# Crystals of two elements: formation energy, volume per atom and density

Below you will find 9 crystals of two elements with their formation energy, volume per atom and density, all of them computed with AM05 in SIESTA 5.4.2.

```
crystal  structure  formation energy (eV/atom)  volume per atom (Å³)  density (g/cm³)
Cu2C          Pnnm                      0.9187                  10.4             7.42
SrLa       WC type                      0.1084                  42.0             4.48
GeSn3        I-42d                      0.0588                  25.3             7.03
CaMg          R-3m                      0.0526                  31.9             1.67
AlH3         Fd-3m                      0.0029                  11.9             1.05
HgS       wurtzite                     -0.2828                  26.0             7.42
Sc2In     P6_3/mmc                     -0.4149                  22.5             5.03
VSi           Cmmm                     -0.4422                  12.6             5.21
Sc2O3         R-3c                     -3.6011                  11.6             3.95
```

The density does not follow the formation energy in any obvious pattern here.